# Computed density of states near the Fermi level and minimum optical phonon frequency for crystals of three elements

The table lists the density of states near the Fermi level and minimum optical phonon frequency of 15 crystals of three elements, calculated with PBE in VASP 6.6.1.

```
crystal                DOS within 0.2 eV of the Fermi level (states/eV per atom)  min. optical phonon at Γ (cm⁻¹)
TiMn2Mo (Heusler)                                                           0.36                              224
AlCu2Ru (F-43m)                                                             0.38                              165
LiGa2Ru (Heusler)                                                           0.44                              159
Al2CuRh (P4/mmm)                                                            0.31                              125
MnAuSb (half-Heusler)                                                       0.48                              118
AlNi2As (Pmn2_1)                                                            0.32                              113
Ca2AgSi (Amm2)                                                              0.61                              113
Li2InTl (F-43m)                                                             0.26                              101
MgCd2Ag (Heusler)                                                           0.27                               92
AgIrW2 (Pmm2)                                                               0.67                               81
CdRh2Pb3 (Fmm2)                                                             0.54                               63
InCdAg2 (Pmm2)                                                              0.27                               57
InCuAu2 (P4/mmm)                                                            0.30                               41
Sr2PH (P4/mmm)                                                              0.05                              −30
TiVC2 (Pmmm)                                                                0.58                             −218
```

No consistent trend links the density of states near the Fermi level to the minimum optical phonon frequency here. Among these crystals, the density of states near the Fermi level is highest for AgIrW2 (0.67 states/eV per atom) and lowest for Sr2PH (0.05 states/eV per atom).

Where the table reports a negative phonon frequency, the mode is in fact imaginary, and the structure cannot be stable in this arrangement.